Worked example: formation energy, volume per atom and density of crystals of two elements

Below are 9 crystals of two elements. For each one the formation energy, volume per atom and density were calculated with r2SCAN+D3(BJ), using the unnamed plane-wave code.

```
crystal          formation energy (eV/atom)  volume per atom (Å³)  density (g/cm³)
PtS2 (Pa-3)                           -0.25                16.580              8.7
Ta2S5 (C2/c)                          -1.00                21.033              5.9
Se2C (Pnma)                            0.66                29.223              3.2
Ga2S5 (C2/m)                          -0.52                21.287              3.3
NbN (NiAs type)                       -1.38                10.539              8.4
CS2 (Pnma)                             0.19                25.964              1.6
Se2C (Pbcn)                            0.67                29.697              3.2
IrO2 (I4_1/amd)                       -0.62                11.974             10.4
SiC (NiAs type)                        0.44                 8.197              4.1
```

As a rule, the formation energy is lower in the crystals whose density is higher. The rule is not strict. PtS2 has a higher density than Ta2S5 (8.7 g/cm³ against 5.9 g/cm³). Yet its formation energy is higher: -0.25 eV/atom against -1.00 eV/atom.